For 9 crystals that contain carbon, the bulk modulus and elastic constant C11 were calculated at the SevenNet-l3i5 level in SevenNet 0.13.0. The results are tabulated below.

```
crystal,structure,bulk modulus (GPa),C11 (GPa)
Al4CSN2,I-42m,152.90,200.09
NbSiC2,P-4m2,182.95,305.72
Ta3Mo3Si2C4,P-3m1,200.39,292.47
TaV2C3,P-6m2,222.54,317.69
Zr4TaC5,I4/mmm,238.48,438.21
ZrHfCN,P4/mmm,256.02,447.33
Hf5CN4,R-3m,256.18,420.98
TaNb2CN2,I4mm,276.95,437.87
Nb5MoC3N3,P3m1,277.06,431.72
```

In most cases, the crystals with the higher elastic constant C11 also showed the higher bulk modulus. The trend did not hold for ZrHfCN compared with Nb5MoC3N3. Although ZrHfCN had the higher elastic constant C11 (447.33 GPa versus 431.72 GPa), its bulk modulus (256.02 GPa) was lower than that of Nb5MoC3N3 (277.06 GPa).

The tendency likewise did not hold for Zr4TaC5 and Hf5CN4. The elastic constant C11 of Zr4TaC5 was higher at 438.21 GPa, compared with 420.98 GPa for Hf5CN4, while its bulk modulus was lower, at 238.48 GPa compared with 256.18 GPa. The upper end of the elastic constant C11 range was 447.33 GPa, for ZrHfCN. The lower end was 200.09 GPa, for Al4CSN2.